Here we collect 11 sheets that contain bismuth. For each one the table gives the minimum direct gap, electron affinity and ionisation energy, calculated with r2SCAN+rVV10 using VASP. The crystal structures had been relaxed with r2SCAN+D3(BJ) before these calculations.

```
crystal                        form  minimum direct gap (eV)  electron affinity (eV)  ionisation energy (eV)
BiSb5Te9                   2 layers                      0.6                   4.323                   4.957
BiSbTeSe2      parallel, Se over Te                      0.9                   4.740                   5.644
SrBiS2F                    2 layers                      0.9                   4.420                   5.310
Bi2S2O                     2 layers                      0.9                   4.231                   5.120
Bi2Te2S      turned 180°, Te over S                      1.0                   4.524                   5.444
Bi2Sb2Te5Se            single layer                      1.2                   4.444                   5.356
BiSb3Te2Se4            single layer                      1.2                   4.657                   5.773
Bi3SbTe6               single layer                      1.3                   4.315                   5.439
Bi2Te3                 single layer                      1.5                   4.342                   5.634
Bi2Se3                 single layer                      1.6                   5.003                   6.214
Bi2S3                  single layer                      1.8                   5.231                   6.645
```

The largest minimum direct gap in the table belongs to Bi2S3 (1.8 eV). The smallest minimum direct gap belongs to BiSb5Te9 (0.6 eV). On the whole, a higher ionisation energy goes with a larger minimum direct gap in this table. Expect some exceptions. The tendency does not hold for BiSbTeSe2 and Bi2Sb2Te5Se. The ionisation energy of BiSbTeSe2 is 5.644 eV and that of Bi2Sb2Te5Se is 5.356 eV, but the minimum direct gap of BiSbTeSe2 (0.9 eV) is smaller than that of Bi2Sb2Te5Se (1.2 eV). Compare BiSbTeSe2 and Bi2Te3. Their ionisation energy is close (5.644 eV versus 5.634 eV), while their minimum direct gap is not (0.9 eV versus 1.5 eV).